Here are the calculated Drude plasma energy, product of resistivity and mean free path, electron mean free path at 300 K and lattice parameter a for 6 crystals of space group Pmmm that contain copper, obtained with PBEsol in the unnamed plane-wave code.

| crystal | Drude plasma energy (eV) | resistivity × mean free path (×10⁻¹⁶ Ω m²) | electron mean free path at 300 K (nm) | a (Å) |
|---|---|---|---|---|
| NiCu3 | 5.992 | 8.214 | 31 | 2.5086 |
| TiCu2Mo | 6.201 | 6.103 | 3 | 2.6517 |
| Cu3Pt | 6.347 | 9.435 | 31 | 2.6820 |
| AlCu3 | 8.501 | 7.440 | 20 | 2.7091 |
| TiTaCu2 | 6.174 | 6.541 | 4 | 2.7371 |
| Al5Cu | 9.835 | 6.440 | 15 | 2.7749 |

There is a tendency for the Drude plasma energy to be higher in crystals whose lattice parameter a is larger. Not every pair follows the tendency. TiTaCu2 has a larger lattice parameter a than Cu3Pt (2.7371 Å against 2.6820 Å), yet its Drude plasma energy of 6.174 eV is lower than the 6.347 eV of Cu3Pt.